## Table of change in volume per atom and distance to the site's neighbours for point defects in crystals that contain germanium

For 18 point defects in crystals that contain germanium, this entry gives change in volume per atom and distance to the site's neighbours as obtained from PBE calculations in CP2K.

```json
[
  {"crystal": "Si5Ge4Sn", "crystal structure": "Imm2", "defect": "10% Ga", "change in volume (%)": 1.1, "mean distance to neighbours (Å)": 2.4445},
  {"crystal": "Mg2Ge", "crystal structure": "antifluorite", "defect": "Zn-doped, cell of 24 atoms", "change in volume (%)": -1.1, "mean distance to neighbours (Å)": 2.7714},
  {"crystal": "CoGe", "crystal structure": "P2_13", "defect": "6.25% Cu", "change in volume (%)": 0.9, "mean distance to neighbours (Å)": 2.6869},
  {"crystal": "Ge", "crystal structure": "P6_3/mmc", "defect": "6.25% Al, +2.4% biaxial strain in the (0001) plane", "change in volume (%)": 0.2, "mean distance to neighbours (Å)": 2.4913},
  {"crystal": "Zr2Ge2PCl", "crystal structure": "P4mm", "defect": "Se-doped, cell of 24 atoms", "change in volume (%)": 1.2, "mean distance to neighbours (Å)": 2.8566},
  {"crystal": "Si3Ge3N8", "crystal structure": "P-6", "defect": "O-doped, cell of 28 atoms", "change in volume (%)": 2.2, "mean distance to neighbours (Å)": 1.8297},
  {"crystal": "Ge7Sn", "crystal structure": "Amm2", "defect": "3.57% As", "change in volume (%)": 0.9, "mean distance to neighbours (Å)": 2.5922},
  {"crystal": "Ge5Sn3", "crystal structure": "P3m1", "defect": "20% P", "change in volume (%)": -1.6, "mean distance to neighbours (Å)": 2.5174},
  {"crystal": "SiGe", "crystal structure": "P-6m2", "defect": "B-doped, cell of 32 atoms", "change in volume (%)": -2.9, "mean distance to neighbours (Å)": 2.1309},
  {"crystal": "SiGe2Sn3", "crystal structure": "P3m1", "defect": "12.5% P", "change in volume (%)": 0.4, "mean distance to neighbours (Å)": 2.6803},
  {"crystal": "Si2GeC", "crystal structure": "Pmn2_1", "defect": "25% P", "change in volume (%)": 8.5, "mean distance to neighbours (Å)": 2.3118},
  {"crystal": "Si3Ge", "crystal structure": "Pm", "defect": "In-doped, cell of 24 atoms", "change in volume (%)": 2.1, "mean distance to neighbours (Å)": 2.5608},
  {"crystal": "ZrPtGe", "crystal structure": "half-Heusler", "defect": "Ta-doped, cell of 24 atoms", "change in volume (%)": -0.7, "mean distance to neighbours (Å)": 2.5999},
  {"crystal": "V3Ge", "crystal structure": "Pm-3n", "defect": "12.5% As", "change in volume (%)": -0.2, "mean distance to neighbours (Å)": 2.6549},
  {"crystal": "TaSi3Ge4", "crystal structure": "P-43m", "defect": "8.33% Al", "change in volume (%)": 0.3, "mean distance to neighbours (Å)": 2.5406},
  {"crystal": "Si8Ge7C", "crystal structure": "Amm2", "defect": "14.3% Sb", "change in volume (%)": 3.0, "mean distance to neighbours (Å)": 2.5889},
  {"crystal": "Ti3GeC2", "crystal structure": "P6_3/mmc", "defect": "25% B", "change in volume (%)": 2.2, "mean distance to neighbours (Å)": 2.2034},
  {"crystal": "Si3GeSn2", "crystal structure": "P3m1", "defect": "25% P", "change in volume (%)": -6.2, "mean distance to neighbours (Å)": 2.3945}
]
```

Of the crystals listed, Si2GeC with 25% P has the largest change in volume per atom, 8.5 %, and Si3GeSn2 with 25% P the smallest, −6.2 %. Sorting the table by change in volume per atom does not bring the distances to the site's neighbours into any clear order.